For this exercise we calculated the net spin moments per atom of 7 crystals of space group Cmcm with r2SCAN, using the unnamed plane-wave code, and collected the results in the table. Each crystal structure was first relaxed with PBEsol, and the calculations started from these geometries. Unlike the other values, the mean atomic mass needs no calculation beyond the formula.

```
crystal,mean atomic mass (u),net moment per atom (μB)
VTe,89.27,0.000
FeTe,91.72,0.000
CsCuBrCl2,69.45,0.200
Ti3O5,27.95,0.250
YMn2GeC,56.68,0.715
GdScCuO4,47.11,0.999
GdYCuO4,53.39,1.000
```

In most cases, the crystal with the higher mean atomic mass has the smaller net spin moment per atom. The tendency does not hold for GdYCuO4 and Ti3O5. The mean atomic mass of GdYCuO4 is higher, 53.39 u against 27.95 u, but its net spin moment per atom, 1.000 μB, is larger than that of Ti3O5, 0.250 μB. Split the table into the 3 crystals that contain oxygen and the rest. The mean net spin moment per atom is 0.750 μB in the first group and 0.229 μB in the second.